Results for crystals of two elements: formation energy and density of states near the Fermi level

For 15 crystals of two elements, the formation energy and density of states near the Fermi level were calculated with LDA in Quantum ESPRESSO 7.5. The values are collected in the following table.

```
crystal	structure	formation energy (eV/atom)	DOS within 0.2 eV of the Fermi level (states/eV per atom)
LiLa	CsCl type	0.18	1.5
Ga3Te	Fm-3m	0.13	0.5
Pt9Re	P-6m2	0.01	1.5
WMo4	Fmmm	0.00	0.6
WMo	Cmmm	-0.01	0.5
Ru5Mo	Cm	-0.02	0.8
V2W	I4/mmm	-0.06	1.1
In4Ni3	I4/mmm	-0.08	0.5
In4Au3	I4/mmm	-0.11	0.3
Mg3Sn	P6_3/mmc	-0.14	0.5
Pd3Te	Fm-3m	-0.19	0.4
PdSn4	Ccce	-0.29	0.4
Hf2Si	I4/mcm	-0.79	0.4
MoN	P6_3/mmc	-0.85	0.4
ZrB2	P6/mmm	-1.09	0.1
```

Among these crystals, LiLa has the highest formation energy, at 0.18 eV/atom, and ZrB2 the lowest, at -1.09 eV/atom. In general, a higher formation energy goes with a higher density of states near the Fermi level, although the trend is not strict. One counterexample is Ga3Te, whose formation energy of 0.13 eV/atom is higher than that of V2W (-0.06 eV/atom). Its density of states near the Fermi level of 0.5 states/eV per atom is nevertheless lower than the 1.1 states/eV per atom found for V2W.